# Elastic constant C44, elastic constant C12 and elastic constant C33 computed for crystals of space group P3m1

The table listed the elastic constant C44, elastic constant C12 and elastic constant C33 of 12 crystals of space group P3m1, calculated with PET-MAD-S 1.6+D3(BJ) in UPET.

```
crystal      C44 (GPa)  C12 (GPa)  C33 (GPa)
Ga2In2SeS3        9.76         30      41.91
ZnCd3Br2Cl6       6.59         27      25.55
AlGa4InAs6       30.11         44     143.50
Zn3BeS4          32.90         59     173.35
TiSnS4            8.58         36      43.93
ScGaInN3        102.12        161     436.54
MgBeHgS3         15.99         48     150.61
Hg3SeS2          10.01         49      82.75
YAgS2             6.54         45      99.32
Ge4SeS7          10.96         58      51.05
Ga2InSbAs2       27.45         33     120.16
AlGa2N3         101.94        118     428.53
```

The crystals with the higher elastic constant C12 generally also had the higher elastic constant C33. Compared with AlGa4InAs6, Ge4SeS7 had a higher elastic constant C12, 58 GPa against 44 GPa, but a lower elastic constant C33, 51.05 GPa against 143.50 GPa, contrary to the tendency. Of the crystals listed, ScGaInN3 had the highest elastic constant C12, 161 GPa, and ZnCd3Br2Cl6 had the lowest elastic constant C12, 27 GPa.